### Volume per atom and density of crystals that contain antimony

Calculated with PBE in VASP, the volume per atom and density of 9 crystals that contain antimony are summarized in the following table. The mean atomic mass is not a calculated quantity but follows directly from the chemical formula.

| crystal | volume per atom (Å³) | density (g/cm³) | mean atomic mass (u) |
|---|---|---|---|
| NbSnSb3 (R-3m) | 34.5 | 5.6 | 115.38 |
| GaSb4 (Im-3m) | 29.7 | 6.2 | 111.35 |
| Mg3BiSb (P3m1) | 27.6 | 4.9 | 80.73 |
| TaSb (P4/mmm) | 24.3 | 10.3 | 151.35 |
| Sb5C2 (P2/m) | 24.1 | 6.2 | 90.40 |
| SbS (Cmcm) | 23.6 | 5.4 | 76.91 |
| Li7Sb (Fm-3m) | 18.9 | 1.9 | 21.29 |
| SbC (P4/mmm) | 15.5 | 7.2 | 66.89 |
| AlGeSbH2 (I-4m2) | 15.3 | 4.9 | 44.68 |

- Of all entries, NbSnSb3 has the largest volume per atom (34.5 Å³) and AlGeSbH2 the smallest (15.3 Å³).
- Crystals with a larger volume per atom tend to have a higher mean atomic mass as well.
- One departure from this trend involves GaSb4 and TaSb: although the volume per atom of GaSb4 is larger (29.7 Å³ versus 24.3 Å³), its mean atomic mass, 111.35 u, is lower than that of TaSb, 151.35 u.

As is usual for PBE, the volumes slightly exceed measured values, which makes the densities slightly too low.